Calculations with PBE+D3(BJ) in GPAW 26.7.0 supplied the density, volume per atom and formation energy of the 10 crystals of space group P-3m1 that contain tellurium shown in the table. The mean atomic mass is determined by the formula and is independent of the calculations.

```
crystal    density (g/cm³)  volume per atom (Å³)  formation energy (eV/atom)  mean atomic mass (u)
Pt2SnTe6             9.106                 25.82                      -0.317                 141.6
TaSn2Te6             7.649                 28.56                      -0.133                 131.6
W2TeSe3              9.739                 20.81                      -0.422                 122.0
Zn2Sb2Te5            6.862                 27.22                      -0.153                 112.5
LiMo3Te6             7.785                 22.62                      -0.169                 106.0
Mg2Sb2Te5            5.962                 28.78                      -0.436                 103.3
MoTeSe               7.687                 21.78                      -0.460                 100.8
GaInTeSe             5.522                 29.40                      -0.349                  97.8
VTeSe                6.570                 21.69                      -0.489                  85.8
B2TeS2               4.463                 15.87                       0.042                  42.7
```

W2TeSe3 shows the highest density in the table (9.739 g/cm³), while B2TeS2 shows the lowest density (4.463 g/cm³). In most pairs of crystals, the one whose mean atomic mass is higher also has the higher density. TaSn2Te6 has a higher mean atomic mass than LiMo3Te6 (131.6 u against 106.0 u), yet its density is lower, at 7.649 g/cm³ against 7.785 g/cm³. The density of a crystal equals its mean atomic mass divided by its volume per atom. With the mass in u and the volume in Å³, multiplying the quotient by 1.6605 gives the density in g/cm³.